Computed mean nearest-neighbour distance and surface energy for films with (010) faces

The table we put together listed the mean nearest-neighbour distance and surface energy of 10 films with (010) faces, all calculated with EAM in LAMMPS 22 Jul 2025.

```
crystal         crystal structure    film  mean nearest-neighbour distance (Å)  surface energy (J/m²)
Ta3Mo2(010)                  Fmmm   4.6 Å                                 2.73                    2.0
TiMo2(010)                   Fmmm   9.1 Å                                 2.73                    1.9
Cu3AgPt2(010)                Amm2   5.5 Å                                 2.54                    1.8
AgMo4(010)                   Fmmm   4.4 Å                                 2.70                    1.8
FeCo(010)                    Cmmm  16.2 Å                                 2.44                    1.8
Fe3Co(010)                   Cmmm   4.0 Å                                 2.44                    1.6
AgAu3Pd2(010)                C2/m  12.8 Å                                 2.75                    1.4
Al3Co2Ag2(010)                 Cm   4.3 Å                                 2.60                    1.4
Al3Cu(010)                   C2/m   8.3 Å                                 2.61                    1.2
AgAu(010)                    Pmmn  12.1 Å                                 2.80                    1.0
```

For surface energy, the range ran from 1.0 J/m² for AgAu(010) up to 2.0 J/m² for Ta3Mo2(010). We looked for a link between mean nearest-neighbour distance and surface energy and, for these crystals, did not find a clear one. The 3 crystals that contain molybdenum had a mean surface energy of 1.9 J/m², compared with 1.5 J/m² for the others.